Crystals of space group Pm-3m and their density, volume per atom and formation energy

For 9 crystals of space group Pm-3m, the density, volume per atom and formation energy were obtained from PBE calculations carried out with VASP, and the results are collected in the following table.

| crystal | density (g/cm³) | volume per atom (Å³) | formation energy (eV/atom) |
|---|---|---|---|
| CoNi3Cu8 | 7.4 | 13.894 | 0.492 |
| Ru4C | 10.8 | 12.772 | 0.382 |
| Zn8Ag3Au5 | 11.8 | 16.134 | -0.160 |
| Cs12Bi3Sb | 4.6 | 53.173 | -0.330 |
| NiRu3Si8 | 5.5 | 14.729 | -0.301 |
| ScPt3B | 13.8 | 15.401 | -0.638 |
| Ag8SeS3 | 6.9 | 20.689 | 0.003 |
| SnPb3S4 | 6.8 | 26.657 | -0.495 |
| Ca3SiS | 2.1 | 28.733 | -0.812 |

- Of all the entries, Cs12Bi3Sb shows the largest volume per atom (53.173 Å³) and Ru4C the smallest (12.772 Å³).
- As a rule, those crystals whose formation energy is higher have a volume per atom that is smaller.
- Not every pair follows the trend. Cs12Bi3Sb, whose formation energy is higher than that of ScPt3B (-0.330 eV/atom versus -0.638 eV/atom), has a volume per atom of 53.173 Å³, which is larger than the 15.401 Å³ found for ScPt3B.